# Computed elastic constant C11, bulk modulus and elastic constant C44 of crystals that contain vanadium

This table gives the elastic constant C11, bulk modulus and elastic constant C44 of 13 crystals that contain vanadium. Every value was computed with PET-OMAD-S using UPET.

| crystal | structure | C11 (GPa) | bulk modulus (GPa) | C44 (GPa) |
|---|---|---|---|---|
| Ta4VC5 | R-3m | 513.2 | 300.83 | 215.0 |
| TiVMoN3 | P3m1 | 472.9 | 299.19 | 157.2 |
| Ta4VC5 | I4/mmm | 520.3 | 299.17 | 121.1 |
| ZrTaV2N4 | R-3m | 404.7 | 280.16 | 182.2 |
| Ti2VC2N | P-3m1 | 503.9 | 276.38 | 208.3 |
| TaVMoC2 | R3m | 438.5 | 258.06 | 85.7 |
| TiVC2 | P4/mmm | 478.8 | 253.50 | 141.2 |
| VWC | I-4m2 | 533.4 | 231.74 | 78.6 |
| VWSi2C4 | P3m1 | 345.8 | 219.13 | 44.0 |
| ZrVN | P4/nmm | 360.1 | 207.84 | 106.5 |
| VFeSb | half-Heusler | 270.7 | 159.21 | 27.5 |
| ScTi6V | P-6m2 | 170.0 | 104.45 | 40.0 |
| V2O3 | R-3m | 242.8 | 80.49 | 16.7 |

Crystals with a higher bulk modulus mostly have a higher elastic constant C44 as well, though not without exceptions. Consider TiVMoN3 and Ti2VC2N. Although the bulk modulus of TiVMoN3 is higher (299.19 GPa against 276.38 GPa), its elastic constant C44 is lower: 157.2 GPa against 208.3 GPa.